### Calculated band gap and effective electron mass for crystals of four elements

For 10 crystals of four elements, the band gap and effective electron mass given here were computed with PBE, using CP2K. All structures were first relaxed with PBEsol, and the properties were then calculated on those geometries. The mean atomic mass in the table is not a calculated result but follows directly from the chemical formula.

| crystal | structure | band gap (eV) | mean atomic mass (u) | electron mass (mₑ) |
|---|---|---|---|---|
| Ba2IBrF2 | P2_1/m | 4.610 | 86.58 | 0.6 |
| TaBi2SbO8 | Cm | 2.590 | 70.72 | 1.0 |
| LaScPbO4 | I4mm | 2.087 | 65.01 | 0.5 |
| CsY2CuS4 | Cmcm | 0.955 | 62.81 | 0.7 |
| RbY2CuS4 | Cmcm | 0.913 | 56.88 | 0.7 |
| ZnCd3Sn2O8 | Pm | 0.510 | 54.86 | 0.1 |
| Sr2ZrHfO6 | Pmma | 3.828 | 54.09 | 0.6 |
| Hf2SiSnO8 | I-4m2 | 3.617 | 52.65 | 0.6 |
| Ca2TaAlO6 | P4/mmm | 1.804 | 38.41 | 0.4 |
| LuScAl2O6 | I-42m | 3.051 | 36.99 | 1.2 |

The band gap ranges from 0.510 eV for ZnCd3Sn2O8 to 4.610 eV for Ba2IBrF2. No consistent pattern links the effective electron mass to the band gap among these crystals.

Band gaps calculated with PBE are usually smaller than measured ones.